## Crystals of space group Pmmm: density of states near the Fermi level and maximum atomic spin moment

The following table gives the density of states near the Fermi level and maximum atomic spin moment of 11 crystals of space group Pmmm. The values are results of PBE calculations carried out in CP2K. The crystal structures had been relaxed beforehand with PBEsol.

\begin{tabular}{lrr}
\hline
crystal & DOS within 0.2 eV of the Fermi level (states/eV per atom) & max. spin moment of an atom (μB) \\
\hline
Fe2PdPt & 0.63 & 3.023 \\
CoNiRu2 & 1.17 & 1.050 \\
KHf2FeO6 & 0.24 & 3.289 \\
MgFePb2O4 & 0.24 & 2.941 \\
Al4CoNi2Ru & 0.34 & 0.356 \\
AlCoNiIr & 1.18 & 1.280 \\
CaFePb2O4 & 0.25 & 3.104 \\
CdFePb2O4 & 0.26 & 3.018 \\
SrMgMn2O5 & 0.11 & 3.275 \\
BaSrMn2O5 & 0.14 & 3.393 \\
HfTi2CrN4 & 0.40 & 2.462 \\
\hline
\end{tabular}

Sorting the table by maximum atomic spin moment shows the density of states near the Fermi level decreasing for the most part. Fe2PdPt and MgFePb2O4 do not fit the pattern. With 3.023 μB, Fe2PdPt has a larger maximum atomic spin moment than MgFePb2O4 with 2.941 μB, yet the density of states near the Fermi level of Fe2PdPt (0.63 states/eV per atom) is higher than that of MgFePb2O4 (0.24 states/eV per atom). A mean density of states near the Fermi level of 0.90 states/eV per atom is found for the 3 crystals that contain cobalt, and of 0.28 states/eV per atom for the rest.